## Calculated surface energy, band gap and ionisation energy of films that contain lead

The following table gives calculated values for the surface energy, band gap and ionisation energy of 8 films that contain lead. The calculations were carried out in VASP with PBEsol.

```
crystal           crystal structure    film  surface energy (J/m²)  band gap (eV)  ionisation energy (eV)
WPbS4(001)                   I4_1/a   7.8 Å                   0.12          0.914                   6.040
PbSe(110)                 rock salt   4.4 Å                   0.28          1.526                   4.817
PbF2(001)                P2_12_12_1  16.1 Å                   0.33          4.068                   6.458
Pb2SeS(10-10)                  R-3m   4.9 Å                   0.33          1.147                   4.751
PbS(11-20)                NiAs type   8.1 Å                   0.34          0.851                   4.454
CaPbH4(100)                  Pmn2_1   9.0 Å                   0.36          0.721                   3.172
Pb5TeSeS3(11-20)                R3m   6.4 Å                   0.50          0.556                   4.546
PbO2(001)                    rutile   3.4 Å                   0.82          1.115                   7.824
```

Of the crystals in the table, PbF2(001) has the largest band gap, 4.068 eV, and Pb5TeSeS3(11-20) has the smallest, 0.556 eV. When we compare ionisation energy and band gap, we find that the two tend to rise together: a higher ionisation energy mostly goes with a larger band gap. Not every crystal fits this picture. For WPbS4(001) the ionisation energy is 6.040 eV, which is higher than the 4.751 eV of Pb2SeS(10-10), but for Pb2SeS(10-10) the band gap is 1.147 eV, and that of WPbS4(001), 0.914 eV, is smaller. Another exception is found when PbO2(001) is compared with PbSe(110). The ionisation energy of PbO2(001) is higher, at 7.824 eV compared with 4.817 eV for PbSe(110), but its band gap of 1.115 eV is smaller than the value of 1.526 eV for PbSe(110). Averaged over the 4 crystals that contain sulfur, the band gap comes to 0.867 eV, compared with 1.857 eV for the others.